The table lists volume per atom and band gap for 13 crystals that contain barium. All values were calculated with r2SCAN+D3(BJ)-ATM in the unnamed code.

```
crystal            structure  volume per atom (Å³)  band gap (eV)
BaNaP                  P-62m                27.974           1.24
Ba3Ti2SnO9              Cmmm                13.105           2.71
Ba3Ta2O8                R-3m                17.311           5.25
Ba2NbAlO6             P4/mmm                12.790           0.70
BaTiO3                   R3m                12.900           2.80
Ba3Hf2Te7             I4/mmm                36.781           0.00
Ba3Sn2Te7             I4/mmm                37.458           0.00
BaNaTiBiO6             F-43m                13.175           1.28
BaZrO3      cubic perovskite                14.783           3.75
BaSrTe2                 R-3m                40.140           2.00
Ba2ZrTiO6             P4/mmm                13.695           2.71
Ba2ZrHfO6             P4/mmm                14.639           3.94
Ba2ZrTiO6               Pmm2                13.892           2.84
```

Knowing the band gap of a crystal here does not help to guess its volume per atom. Split the table in two. The 9 crystals that contain oxygen have a mean band gap of 2.89 eV. The rest have a mean of 0.81 eV.